For each of 8 sheets that contain bromine, the table gives ionisation energy and band gap. The values come from calculations with HSE06, carried out in VASP. The calculations used structures previously relaxed with PBEsol.

| crystal | ionisation energy (eV) | band gap (eV) |
|---|---|---|
| Mg3Br5Cl | 8.193 | 6.2 |
| ZnCdBr4 | 7.859 | 4.7 |
| CrAlBr6 | 7.653 | 3.3 |
| Sb2BrClO2 | 7.315 | 2.7 |
| ZrBrN | 6.902 | 2.7 |
| Pb2BrN | 6.125 | 1.5 |
| Sn2BrN | 5.448 | 0.8 |
| Ge2BrN | 5.294 | 1.3 |

A larger band gap mostly goes with a higher ionisation energy in this set. Against the trend, Ge2BrN, although its band gap (1.3 eV) is larger than that of Sn2BrN (0.8 eV), has an ionisation energy of 5.294 eV, which is lower than the 5.448 eV of Sn2BrN. Mean band gap: 1.6 eV for the 4 crystals that contain nitrogen, 4.2 eV for the rest. The largest band gap in the table belongs to Mg3Br5Cl (6.2 eV), the smallest band gap to Sn2BrN (0.8 eV).